This table contains calculated band gaps for 8 crystals of space group P1. Method: PBE. Program: VASP. Unlike the other quantities, the mean atomic mass requires no calculation beyond the formula.

| crystal | mean atomic mass (u) | band gap (eV) |
|---|---|---|
| ScAl3N4 | 23 | 3.5 |
| Sc5Al11N16 | 23 | 3.4 |
| Ga2Ge2O3 | 48 | 0.0 |
| GeCl2 | 48 | 3.3 |
| Zn13AlCu2 | 63 | 0.0 |
| Cu5AgRhIr4Ru | 117 | 0.0 |
| KTmI4 | 119 | 2.5 |
| Cu5Au2Ir3 | 129 | 0.0 |

Where the band gap is larger, the mean atomic mass is mostly lower. Against the trend, KTmI4, although its band gap (2.5 eV) is larger than that of Ga2Ge2O3 (0.0 eV), has a mean atomic mass of 119 u, which is higher than the 48 u of Ga2Ge2O3.